For 16 crystals of space group P-3m1, the mean nearest-neighbour distances were obtained from PBE+D3(BJ) calculations carried out with VASP, and the results are collected in the following table. Unlike the other columns, the mean atomic mass is determined by the formula alone and was not calculated.

| crystal | mean atomic mass (u) | mean nearest-neighbour distance (Å) |
|---|---|---|
| Al2GePbO6 | 42.98 | 1.9062 |
| Ga2SeS2 | 56.51 | 2.3181 |
| VWS4 | 60.50 | 2.3731 |
| ScSe | 61.96 | 2.6537 |
| Zn2Au2O5 | 67.19 | 2.1460 |
| VPtSe2S2 | 78.01 | 2.4524 |
| Ga2TeSe | 86.50 | 2.5121 |
| GaAuSeS | 94.43 | 2.4531 |
| TaPtSe2S2 | 99.68 | 2.4927 |
| ZrHf4Se8S2 | 100.07 | 2.6353 |
| Sn2TeSe3 | 100.32 | 2.7944 |
| Hf2Se3S | 104.33 | 2.6225 |
| PtSnSe4 | 104.95 | 2.6306 |
| Ga4SnTe7 | 107.57 | 2.8425 |
| GaInTe2 | 109.94 | 2.6963 |
| ZrPt4Se10 | 110.75 | 2.5556 |

At the upper end of the range of mean nearest-neighbour distances stands Ga4SnTe7 with 2.8425 Å, and at the lower end Al2GePbO6 with 1.9062 Å. A larger mean nearest-neighbour distance is usually accompanied by a higher mean atomic mass in this table.

Not every crystal fits. ScSe has a larger mean nearest-neighbour distance than TaPtSe2S2 (2.6537 Å against 2.4927 Å), but a lower mean atomic mass (61.96 u against 99.68 u). Sn2TeSe3 and ZrPt4Se10 also run against the tendency: the mean nearest-neighbour distance is larger for Sn2TeSe3, at 2.7944 Å compared with 2.5556 Å, while the mean atomic mass of Sn2TeSe3, 100.32 u, is lower than that of ZrPt4Se10, 110.75 u.